# Outward shift of the neighbours and maximum shift of a host atom across point defects in crystals that contain titanium

Here we give the outward shift of the neighbours and maximum shift of a host atom for 13 point defects in crystals that contain titanium. These are calculated values, obtained with PET-OMat-S+D3(BJ) in UPET.

\begin{tabular}{lrrrr}
\hline
crystal & crystal structure & defect & mean outward shift of neighbours (Å) & max. shift of a host atom (Å) \\
\hline
HfTiSeS3 & P3m1 & Se vacancy, cell of 23 atoms & 0.025 & 0.0 \\
BaSrTi2O6 & P4mm & O vacancy (site 3 of 4), cell of 29 atoms & 0.119 & 0.2 \\
ZrHf4Ti3S16 & P-3m1 & Hf vacancy (site 2 of 2), cell of 23 atoms & -0.017 & 0.0 \\
TiSnSe3S & P3m1 & Se-on-S antisite, cell of 24 atoms & 0.054 & 0.1 \\
TiSn2Se3S3 & P3m1 & Sn vacancy (site 1 of 2), cell of 35 atoms & 0.114 & 1.8 \\
Hf2TiVO8 & P2/m & Hf vacancy, cell of 23 atoms & 0.141 & 0.2 \\
Hf3TiS8 & P2/m & S vacancy (site 1 of 3), cell of 23 atoms & 0.321 & 0.4 \\
HfTi3O8 & P2 & Ti vacancy (site 3 of 3), cell of 23 atoms & 0.114 & 0.3 \\
TiSnSeS3 & P3m1 & S-on-Sn antisite, cell of 24 atoms & -0.103 & 0.1 \\
BaTiO3 & R3m & Ba vacancy, −1.6\% biaxial strain in the (0001) plane, cell of 34 atoms & 0.033 & 0.1 \\
Ba2ZrTiO6 & Fm-3m & Ti-on-Zr antisite, cell of 40 atoms & -0.072 & 0.2 \\
Ti2InPt2Sb & I-42d & In-on-Ti antisite, cell of 24 atoms & 0.088 & 0.1 \\
TiSiO4 & F-43m & Ti vacancy, cell of 23 atoms & 0.131 & 0.8 \\
\hline
\end{tabular}

- Crystals with a larger outward shift of the neighbours tend to have a larger maximum shift of a host atom as well, though not without exceptions.
- The Se-on-S antisite in TiSnSe3S goes against the trend when set beside the Ti-on-Zr antisite in Ba2ZrTiO6. Its outward shift of the neighbours is larger, 0.054 Å against -0.072 Å, while its maximum shift of a host atom is smaller, 0.1 Å against 0.2 Å.
- The outward shift of the neighbours ranges from -0.103 Å for the S-on-Sn antisite in TiSnSeS3 to 0.321 Å for the S vacancy in Hf3TiS8.